# Results for films that contain zinc: mean nearest-neighbour distance and surface energy

Each row of the table is one of 9 films that contain zinc, with its mean nearest-neighbour distance and surface energy as obtained from PET-OMAD-S calculations in UPET 0.3.1.

```
crystal,crystal structure,film,mean nearest-neighbour distance (Å),surface energy (J/m²)
ZnCu(110),CsCl type,6.3 Å,2.496,1.301
Zn3Cu(0001),P6_3/mmc,6.4 Å,2.616,1.044
Mg2ZnO3(100),C2/m,19.2 Å,2.105,0.833
ZnBi(001),Pbca,8.3 Å,2.654,0.165
Zn2TeS(11-20),R3m,8.1 Å,2.359,0.251
ZnHgSe2(10-10),P6_3mc,11.0 Å,2.456,0.280
ZnSnAsP(11-20),R3m,8.3 Å,2.431,0.620
Zn2CdSe3(11-20),P3m1,8.3 Å,2.431,0.330
ZnS(110),zinc blende,5.7 Å,2.267,0.545
```

The surface energy ranges from 0.165 J/m² for ZnBi(001) to 1.301 J/m² for ZnCu(110). The values in the table do not show any clear tendency linking the surface energy with the mean nearest-neighbour distance.